The following table gives the elastic constant C12 and maximum zone-centre phonon frequency without LO shift of 16 crystals that contain tantalum. Every value in it was calculated with PET-OMAD-S in UPET 0.3.1.

| crystal | structure | C12 (GPa) | max. phonon at Γ, no LO shift (cm⁻¹) |
|---|---|---|---|
| TaGe | zinc blende | 93.8 | 245 |
| Ta3Nb3Ge2 | R32 | 119.1 | 245 |
| TaMo2B6 | P6/mmm | 120.2 | 826 |
| TaNb2WB4 | R3m | 125.4 | 680 |
| Li2TaSbO6 | P4/m | 127.5 | 849 |
| TaC | rock salt | 129.3 | 563 |
| Ta3Al5 | P4/mmm | 130.2 | 323 |
| TiTaN2 | P-6m2 | 137.1 | 613 |
| Ta3VC2N2 | P3m1 | 161.4 | 675 |
| TiTa2Al | P4/mmm | 164.9 | 294 |
| TaW7 | Pm-3 | 168.7 | 226 |
| ZrTa4WC6 | P3m1 | 177.3 | 707 |
| Ta2CuRu | I4/mmm | 190.1 | 226 |
| TaW2C | R-3m | 197.4 | 613 |
| Ta2VN3 | P-6 | 224.9 | 702 |
| Ta3Si5 | P4/mmm | 271.8 | 337 |

The elastic constant C12 ranges from 93.8 GPa for TaGe up to 271.8 GPa for Ta3Si5. In this set, the maximum zone-centre phonon frequency without LO shift and the elastic constant C12 appear to vary independently of each other.